The following values of layer spacing, band gap and energy above the bulk were computed for 14 sheets that contain selenium. All calculations were performed with PBE+D3(BJ) in the unnamed code.

| crystal | form | layer spacing (Å) | band gap (eV) | energy above the bulk (J/m²) |
|---|---|---|---|---|
| TiPtTe2Se2 | 2 layers | 11.1872 | 0.000 | 0.6 |
| Bi2Se3 | 3 layers | 9.5102 | 0.396 | 0.4 |
| BiSbSe3 | 2 layers | 9.4752 | 0.377 | 0.4 |
| Al2GaInTeSe3 | 4 layers | 8.2566 | 0.971 | 0.3 |
| As2Se3 | 3 layers | 6.6193 | 0.688 | 0.5 |
| Mo3TeSeS4 | 3 layers | 6.3539 | 0.552 | 0.6 |
| TaMoSe4 | 3 layers | 6.3053 | 0.000 | 0.6 |
| ZrTiTe2Se2 | 2 layers | 6.3022 | 0.000 | 0.5 |
| NbWSe4 | 2 layers | 6.2595 | 0.000 | 0.7 |
| ZrTiTeSe3 | 2 layers | 6.2106 | 0.000 | 0.5 |
| ZrHf2Se6 | 2 layers | 6.0908 | 0.351 | 0.5 |
| Hf2Se3S | 3 layers | 6.0516 | 0.448 | 0.4 |
| Sn2SeS3 | 4 layers | 5.9349 | 0.794 | 0.3 |
| PtSeS | 4 layers | 4.7712 | 0.000 | 0.8 |

The table may be divided into the 3 crystals that contain titanium and the others. The mean band gap is 0.000 eV in the first group and 0.416 eV in the second. On the whole, a larger band gap is accompanied by a lower energy above the bulk, though some exceptions occur. Exceptions do occur. For As2Se3, a band gap of 0.688 eV is found together with an energy above the bulk of 0.5 J/m², and for BiSbSe3, a band gap of 0.377 eV together with an energy above the bulk of 0.4 J/m². Thus As2Se3 has the larger band gap, but its energy above the bulk is higher.